### Minimum direct gaps of crystals of space group Cc

Using HSE06 in VASP 6.6.1, minimum direct gaps were calculated for 14 crystals of space group Cc, and the table gives the results. All structures come from an earlier relaxation with PBEsol, a different method. Unlike the other columns, the mean atomic mass comes from the formula, not from the calculations.

| crystal | mean atomic mass (u) | minimum direct gap (eV) |
|---|---|---|
| HfSi2N4 | 41.5 | 3.2 |
| Cd4SiS6 | 60.9 | 2.7 |
| LiAsSe2 | 60.0 | 0.9 |
| BiSbSe3 | 113.5 | 1.2 |
| In2S3 | 65.2 | 2.7 |
| Cd4SnS6 | 69.2 | 2.2 |
| Si2PbN4 | 45.6 | 2.5 |
| Cu2GeSe3 | 72.8 | 0.4 |
| SiGeAs2O | 53.3 | 1.7 |
| Au2GeS3 | 93.8 | 0.8 |
| Li2GeS3 | 30.4 | 3.7 |
| AlAgSeS | 61.5 | 2.6 |
| Cd4GeS6 | 65.0 | 2.5 |
| TiSiN2O | 24.0 | 3.8 |

A tendency is clear: where the minimum direct gap is larger, the mean atomic mass is mostly lower. Compare In2S3 with SiGeAs2O: In2S3 has the larger minimum direct gap, 2.7 eV against 1.7 eV, and still its mean atomic mass (65.2 u) is higher than that of SiGeAs2O (53.3 u).